Crystals that contain chlorine: calculated volume per atom, formation energy and band gap

For 16 crystals that contain chlorine, the volume per atom, formation energy and band gap were calculated with rev-vdW-DF2 in Quantum ESPRESSO 7.5 and are given in the table. The calculations say nothing about whether each crystal can actually be made. Several of them are hypothetical.

| crystal | structure | volume per atom (Å³) | formation energy (eV/atom) | band gap (eV) |
|---|---|---|---|---|
| BeCl2 | fluorite | 17.661 | −0.55 | 1.9 |
| AuBiNCl | R3m | 19.800 | 0.36 | 0.2 |
| YTaP2Cl2 | P-6m2 | 20.553 | −0.42 | 0.0 |
| WSbCl | P-6m2 | 20.969 | 0.16 | 0.0 |
| BeCl2 | Ibam | 21.852 | −1.60 | 6.3 |
| CdGePCl | P3m1 | 22.128 | −0.05 | 0.0 |
| PdBrCl | R3m | 22.379 | −0.37 | 0.0 |
| ZnGeCl6 | C2 | 23.216 | −1.02 | 2.2 |
| Mg3Bi2S2Cl8 | C2/m | 24.663 | −1.33 | 1.8 |
| PdBrCl | P2/c | 25.511 | −0.53 | 0.4 |
| PCl2 | P-1 | 26.955 | −0.70 | 2.1 |
| SnCl2 | fluorite | 27.504 | −1.16 | 2.6 |
| CdSiSbCl | P3m1 | 28.600 | 0.00 | 0.0 |
| Ga2SbCl | P-6m2 | 28.728 | −0.27 | 0.0 |
| SnICl | Pnma | 31.416 | −1.01 | 2.3 |
| BiTeCl | P6_3mc | 33.053 | −0.66 | 1.2 |

Most crystals with a higher formation energy show a smaller band gap. An exception appears when AuBiNCl is compared with YTaP2Cl2. With a formation energy of 0.36 eV/atom against −0.42 eV/atom, AuBiNCl has the higher formation energy, while its band gap (0.2 eV) is larger than that of YTaP2Cl2 (0.0 eV).